### Computed distance to the site's neighbours and change in volume per atom for a set of mercury-doped crystals

For 8 mercury-doped crystals, the distance to the site's neighbours and change in volume per atom were determined by calculation. The method was SevenNet-l3i5 and the code was SevenNet 0.13.0.

```
crystal     crystal structure                                                             defect  mean distance to neighbours (Å)  change in volume (%)
Li2ZrTeO6                  R3                                         Hg-doped, cell of 40 atoms                            2.233                  3.97
Al2InN3                  P3m1                                         Hg-doped, cell of 36 atoms                            2.270                  2.69
Zn2InCuSe4              I-42m                                         Hg-doped, cell of 32 atoms                            2.690                  2.57
MnCo2Si               Heusler                                         Hg-doped, cell of 32 atoms                            2.601                  2.49
AlGaInP3                 P3m1                                         Hg-doped, cell of 36 atoms                            2.557                  1.27
AlIn3S6                    R3                                         Hg-doped, cell of 30 atoms                            2.986                  0.67
Ga2Se3                     Cc                                         Hg-doped, cell of 50 atoms                            2.698                  0.60
LiAl                     R-3m  Hg-doped, +2% biaxial strain in the (111) plane, cell of 32 atoms                            2.799                  0.27
```

- A larger distance to the site's neighbours is, for the most part, accompanied by a smaller change in volume per atom.
- One exception is Hg-doped Zn2InCuSe4 relative to Hg-doped AlGaInP3. The distance to the site's neighbours is 2.690 Å for Hg-doped Zn2InCuSe4 and 2.557 Å for Hg-doped AlGaInP3, but the change in volume per atom of Hg-doped Zn2InCuSe4, 2.57 %, is larger than the 1.27 % of Hg-doped AlGaInP3.
- Despite an almost identical distance to the site's neighbours, at 2.690 Å for Hg-doped Zn2InCuSe4 and 2.698 Å for Hg-doped Ga2Se3, the two crystals differ markedly in change in volume per atom: 2.57 % against 0.60 %.